**Results for crystals of space group C2/m: net spin moment per atom and formation energy**

For this sheet I ran PBE+U calculations in VASP on 6 crystals of space group C2/m. The table gives the resulting net spin moment per atom and formation energy.

```
crystal     net moment per atom (μB)  formation energy (eV/atom)
SrLu2Mn2O7                      0.67                      -3.067
Rb2Fe2O3F2                      0.00                      -2.177
V2Mn5SbO12                      1.20                      -2.048
CaMn2Fe2O8                      0.00                      -1.965
CsNa7Mn2O6                      0.00                      -1.580
Gd3FeSi3                        3.15                      -0.686
```

Sorting the crystals by net spin moment per atom does not bring their formation energy into any recognisable order.